Here are 14 crystals that contain cadmium with their elastic constant C11 and Young's modulus. The values come from PET-MAD-S 1.6 calculations run in UPET 0.3.1. Mean atomic mass comes from the formula alone, not from the calculations.

| crystal | C11 (GPa) | mean atomic mass (u) | Young's modulus (GPa) |
|---|---|---|---|
| Li6CdCl8 (Fm-3m) | 51.78 | 29.2 | 47.5 |
| ZnCdSe2 (P-4m2) | 86.81 | 83.9 | 56.7 |
| CdHg2Te2Se (P3m1) | 61.32 | 141.3 | 29.0 |
| CdHgTeS (P3m1) | 64.35 | 118.2 | 35.6 |
| LaCd2Ru2B (P4/mmm) | 240.74 | 96.1 | 144.8 |
| LiCdF3 (cubic perovskite) | 139.08 | 35.3 | 52.7 |
| Mg3Cd5SeS7 (R3m) | 84.85 | 58.6 | 45.0 |
| Zn3Cd5SeS7 (R3m) | 91.05 | 66.3 | 53.8 |
| CdPdPtSb (P3m1) | 129.31 | 133.9 | 71.3 |
| K4CdSb2 (R-3m) | 23.55 | 73.2 | 13.8 |
| Cd2SiGeN4 (P3m1) | 190.23 | 47.7 | 150.2 |
| KYCdN2 (P-4m2) | 102.29 | 53.7 | 52.7 |
| Zn3Cd4Te6Se (R3m) | 68.81 | 106.5 | 46.5 |
| Sr2CdPt (R3m) | 63.64 | 120.7 | 31.7 |

Of all the crystals here, K4CdSb2 has the lowest Young's modulus, 13.8 GPa, and Cd2SiGeN4 the highest, 150.2 GPa. On the whole, elastic constant C11 goes up with Young's modulus: where the Young's modulus is higher, the elastic constant C11 tends to be higher too. Li6CdCl8 and CdHgTeS go against this. Li6CdCl8 has the higher Young's modulus of the two (47.5 GPa against 35.6 GPa), yet its elastic constant C11 is lower: 51.78 GPa against 64.35 GPa. ZnCdSe2 and LiCdF3 are another exception: ZnCdSe2 has the higher Young's modulus (56.7 GPa against 52.7 GPa), yet its elastic constant C11 is lower (86.81 GPa against 139.08 GPa).